For 12 crystals of space group P-6m2 we calculated the formation energy, mean nearest-neighbour distance and degree of spin polarisation near the Fermi level with PBE, using the unnamed plane-wave code. The results are collected in the table below. Mean atomic masses were computed from the chemical formulae and do not depend on the calculations.

| crystal | formation energy (eV/atom) | mean nearest-neighbour distance (Å) | degree of spin polarisation (%) | mean atomic mass (u) |
|---|---|---|---|---|
| Al2TlCuO4 | -1.97 | 1.9730 | 43.3 | 48.24 |
| ZnCuO2 | -0.86 | 2.0185 | 9.3 | 40.23 |
| Sc2CuPbO6 | -1.93 | 2.0489 | 31.6 | 45.67 |
| Sc2Fe2N3Cl3 | -0.65 | 2.1785 | 62.8 | 35.00 |
| Sc2Ni2Br3N3 | -0.32 | 2.2171 | 14.3 | 48.90 |
| Mn2In2N3Cl3 | -0.04 | 2.2394 | 66.9 | 48.79 |
| BaTiN2 | 0.13 | 2.3818 | 55.8 | 53.30 |
| Co4GeSn | 0.10 | 2.4232 | 52.9 | 71.18 |
| CoPdRu2Si2 | -0.26 | 2.4248 | 9.8 | 70.61 |
| Cr3Fe3Ge2 | 0.02 | 2.4925 | 5.0 | 58.60 |
| Ca3VAs2C | -0.30 | 2.5943 | 24.5 | 47.58 |
| Eu3BiP | -0.77 | 2.9754 | 97.6 | 139.17 |

At 97.6 %, the degree of spin polarisation near the Fermi level of Eu3BiP is the highest in the set. The lowest value, 5.0 %, belongs to Cr3Fe3Ge2. For the crystals in the table, the degree of spin polarisation near the Fermi level and the mean atomic mass appear to be unrelated.